### Crystals of three elements: density of states near the Fermi level and Fermi velocity

We calculate the density of states near the Fermi level and Fermi velocity of 14 crystals of three elements with WC, running FLEUR MaX-R8.1, and collect the results in this table. Before these calculations, we relax all crystal structures with PBEsol. Unlike the other columns, the mean atomic mass follows from the formula rather than from the calculations.

| crystal | structure | DOS within 0.2 eV of the Fermi level (states/eV per atom) | mean Fermi velocity (×10⁵ m/s) | mean atomic mass (u) |
|---|---|---|---|---|
| LiNi2Si | Heusler | 0.57 | 5.196 | 38 |
| ZrTiN2 | P-6m2 | 0.27 | 4.281 | 42 |
| Li2GaPd | F-43m | 0.36 | 8.595 | 48 |
| CoNiSi | half-Heusler | 1.46 | 2.060 | 49 |
| FeCoNi | Imm2 | 1.13 | 2.444 | 58 |
| Co2NiGe | Heusler | 1.30 | 2.242 | 62 |
| Ga2SbN | P3m1 | 0.39 | 5.699 | 69 |
| TiPtSi2 | Pmmm | 0.54 | 4.470 | 75 |
| TaMoC2 | P-6m2 | 0.51 | 3.727 | 75 |
| WMoC2 | P-6m2 | 0.18 | 5.496 | 76 |
| VRh2Sn | Heusler | 1.52 | 1.746 | 94 |
| Co2PtRh | P2/m | 1.38 | 2.420 | 104 |
| YPd2Sn | Heusler | 0.51 | 5.084 | 105 |
| RuWMo2 | Heusler | 1.23 | 3.746 | 119 |

A higher density of states near the Fermi level generally goes with a lower Fermi velocity in this table. LiNi2Si and ZrTiN2 run against this tendency: LiNi2Si has the higher density of states near the Fermi level (0.57 states/eV per atom against 0.27 states/eV per atom), yet its Fermi velocity is higher (5.196 ×10⁵ m/s against 4.281 ×10⁵ m/s).